# Volume per atom and minimum direct gap of crystals of space group C2/m that contain oxygen from calculation

The table below gives the volume per atom and minimum direct gap for 17 crystals of space group C2/m that contain oxygen. All values were obtained from r2SCAN calculations carried out in VASP.

```
crystal	volume per atom (Å³)	minimum direct gap (eV)
Li2AlGaO4	8.40	5.98
TaGaO4	12.51	4.91
Y2Ge2O7	14.13	4.70
CaH2CClO3	11.75	4.14
Ca3V2O8	12.99	3.99
Hf3SnO8	12.35	3.41
Ba2BiSbO6	15.73	3.26
Cd2As2O7	13.90	2.84
Sr2PtTeO6	16.11	2.57
ZnPb2O3	19.58	2.32
LaAlAg2O4	14.91	2.04
In4SiO8	13.01	1.93
LaAlAu2O4	14.92	1.91
LaAlCu2O4	13.79	1.84
AlGa2Ag3O6	11.68	1.52
NbCuO3	13.73	1.29
Ge3PbO8	10.40	0.99
```

Within this set, the volume per atom and the minimum direct gap show no clear relation to each other.